The table lists the volume per atom and elastic constant C13 of 11 crystals that contain copper, calculated with SevenNet-0 in SevenNet 0.13.0.

```
crystal,volume per atom (Å³),C13 (GPa)
CuSbSeO (R3m),18.76,31.1
CuBiSe2 (R3m),27.99,31.3
MnCuTe2 (R-3m),21.80,50.0
Cu5Au3Sn8 (P-3m1),20.82,60.8
CuPdSn2 (P-3m1),20.03,73.7
BaLa2Cu2O6 (I4/mmm),14.39,78.2
MgCuO2 (P3m1),11.91,89.3
MgCuO2 (R-3m),9.70,115.0
V2AlCu (P3m1),13.86,136.3
Fe2Co3Cu3 (P4mm),11.42,142.8
CuMo3 (R-3m),14.95,173.2
```

CuMo3 had the highest elastic constant C13 in the table (173.2 GPa), and CuSbSeO had the lowest elastic constant C13 (31.1 GPa). As a tendency, the volume per atom was smaller for crystals with a higher elastic constant C13.

CuMo3 was an exception when compared with MgCuO2 (P3m1). Its elastic constant C13 was higher, 173.2 GPa against 89.3 GPa, and yet its volume per atom was larger, 14.95 Å³ against 11.91 Å³. A further case was recorded for MnCuTe2 and CuSbSeO: although the elastic constant C13 of MnCuTe2 (50.0 GPa) was higher than that of CuSbSeO (31.1 GPa), the volume per atom of MnCuTe2 (21.80 Å³) was larger than that of CuSbSeO (18.76 Å³).